**Crystals that contain lanthanum: densities of states near the Fermi level**

Using PBEsol+U in VASP 6.6.1, we obtained the densities of states near the Fermi level of 6 crystals that contain lanthanum. The table shows them. The structures come from an earlier relaxation with r2SCAN. Mean atomic masses are taken from the formula alone.

```
crystal            mean atomic mass (u)  DOS within 0.2 eV of the Fermi level (states/eV per atom)
La2BiO2 (I4/mmm)                  103.8                                                      0.161
LaNiO3 (R-3c)                      49.1                                                      0.281
La2TiCoO6 (Fm-3m)                  48.1                                                      0.462
La2TiFeO6 (Fm-3m)                  47.8                                                      0.268
LaVO3 (R-3c)                       47.6                                                      0.586
La2TiVO6 (Fm-3m)                   47.3                                                      0.131
```

We find no clear link between mean atomic mass and density of states near the Fermi level in these crystals. Compare LaVO3 and La2TiVO6. Their mean atomic masses, 47.6 u and 47.3 u, are almost equal. Their densities of states near the Fermi level, 0.586 states/eV per atom and 0.131 states/eV per atom, are clearly different.